The table below lists the ionisation energy, electron affinity and band gap of 7 sheets that contain tin, all calculated with PBEsol in GPAW. All structures had first been relaxed with PBE+D3(BJ), and these relaxed structures were then used for the calculations.

| crystal | form | ionisation energy (eV) | electron affinity (eV) | band gap (eV) |
|---|---|---|---|---|
| BaSnF4 | single layer | 5.6 | 1.45 | 4.2 |
| SnO | 3 layers | 4.4 | 3.91 | 0.5 |
| PtSnSe4 | single layer | 5.5 | 4.70 | 0.8 |
| PtSnS4 | single layer | 6.1 | 4.89 | 1.2 |
| SnSeS | 2 layers | 6.1 | 5.33 | 0.8 |
| TiSn2S6 | 2 layers | 6.4 | 5.95 | 0.4 |
| HfSnS4 | single layer | 6.5 | 6.29 | 0.2 |

In most cases a larger electron affinity goes with a smaller band gap. One exception concerns PtSnS4 and SnO. The electron affinity is larger for PtSnS4 (4.89 eV) than for SnO (3.91 eV), while the band gap of PtSnS4, at 1.2 eV, is larger than that of SnO, at 0.5 eV.